Below are the formation energy and mean nearest-neighbour distance of 12 crystals that contain tellurium. The calculations used PET-MAD-S 1.6 as implemented in UPET 0.3.1. The column for mean atomic mass comes from the formula, not from the calculations.

```
crystal         structure  formation energy (eV/atom)  mean atomic mass (u)  mean nearest-neighbour distance (Å)
Y4As2Te3            P-43m                       -1.09                  98.7                                2.932
Mg6TeSeS4              P3                       -1.52                  40.1                                2.486
Zn2HgTe2S            P3m1                       -0.46                 103.1                                2.576
CdHg4Te4S              Cm                       -0.27                 145.7                                2.733
Ge2SnTe3            P-3m1                       -0.10                 107.8                                3.030
Na4Ag3AuTe2Se2       Fmm2                       -0.66                  85.5                                2.884
Ga2Te3                 Cc                       -0.42                 104.4                                2.607
HgSnPb2Te4         P4/mmm                       -0.33                 155.5                                3.177
Mg2Cd2TeSe3          P3m1                       -1.02                  79.7                                2.628
HgPbTeSe             P3m1                       -0.27                 153.6                                2.846
AlGa2Cd3Bi3Te3         Cm                       -0.29                 126.1                                2.744
Cd2TeS             P4/mmm                       -0.49                  96.1                                2.882
```

Of all entries, Ge2SnTe3 has the highest formation energy (-0.10 eV/atom) and Mg6TeSeS4 the lowest formation energy (-1.52 eV/atom). Crystals with a higher mean atomic mass mostly have a higher formation energy as well. The tendency does not hold for HgSnPb2Te4 and Ge2SnTe3. Although HgSnPb2Te4 has a higher mean atomic mass (155.5 u against 107.8 u), its formation energy of -0.33 eV/atom is lower than the -0.10 eV/atom of Ge2SnTe3. Also compare Y4As2Te3 with Na4Ag3AuTe2Se2. Although the mean atomic mass of Y4As2Te3 is higher (98.7 u versus 85.5 u), its formation energy is lower (-1.09 eV/atom versus -0.66 eV/atom). The mean formation energy is -0.87 eV/atom among the 4 crystals that contain selenium and -0.43 eV/atom among the rest.